## Calculated values of elastic constant C12 and volume per atom for crystals that contain tin

For 8 crystals that contain tin, we calculated the elastic constant C12 and volume per atom with r2SCAN, using the unnamed code. The results are given below.

| crystal | C12 (GPa) | volume per atom (Å³) |
|---|---|---|
| Zn6SnO8 (Fm-3m) | 131.0 | 10.643 |
| GeSn (wurtzite) | 33.4 | 28.745 |
| RbSn2AsBr2 (P-6m2) | 24.3 | 32.379 |
| HfSnO4 (P-42_1m) | 186.6 | 12.356 |
| MgSnO3 (R-3) | 129.0 | 11.286 |
| Cu3Pd3Sn2 (P-6m2) | 113.3 | 15.165 |
| ZnSnP2 (I-42d) | 54.0 | 22.602 |
| GaSn2 (fluorite) | 45.8 | 26.639 |

The largest volume per atom in the set belongs to RbSn2AsBr2, at 32.379 Å³, while Zn6SnO8 has the smallest volume per atom, at 10.643 Å³. Crystals with a higher elastic constant C12 tend to have a smaller volume per atom.

Compared with Zn6SnO8, HfSnO4 has a higher elastic constant C12 (186.6 GPa against 131.0 GPa) but a larger volume per atom (12.356 Å³ against 10.643 Å³), contrary to the trend. The mean volume per atom is 11.428 Å³ among the 3 crystals that contain oxygen and 25.106 Å³ among the rest.